This table gives calculated values of the densities of states near the Fermi level for 11 crystals that contain platinum. The calculations used LDA (VWN) and were carried out in FLEUR. The crystal structures used in these calculations had previously been relaxed with PBE. The mean atomic mass given in the table is not a result of the calculations. It follows directly from the chemical formula.

```
crystal        structure  DOS within 0.2 eV of the Fermi level (states/eV per atom)  mean atomic mass (u)
LuPtBi      half-Heusler                                                      0.089                193.01
NiPtSi2           Pmc2_1                                                      0.257                 77.49
NiAu2PtSi4            Pm                                                      0.291                 95.01
In3Pt3Sn2           Pmm2                                                      0.362                145.89
Ga2Pt             I4/mcm                                                      0.394                111.51
Co3PtSi4              R3                                                      0.437                 60.53
CuPt                R-3m                                                      0.442                129.31
FeNi6Pt             Pmm2                                                      1.331                 75.39
CoNi2Pt             P2/m                                                      1.442                 92.85
Pt2Ir               Immm                                                      1.731                194.13
Pd3Pt2              Immm                                                      2.000                141.88
```

Within this table, the mean atomic mass and the density of states near the Fermi level show no clear relation to each other. With mean atomic masses of 193.01 u and 194.13 u, LuPtBi and Pt2Ir are nearly alike in this respect. Their densities of states near the Fermi level, however, are 0.089 states/eV per atom and 1.731 states/eV per atom respectively. Taken as a group, the 3 crystals that contain silicon reach a mean density of states near the Fermi level of 0.328 states/eV per atom. The mean for the rest of the table is 0.974 states/eV per atom.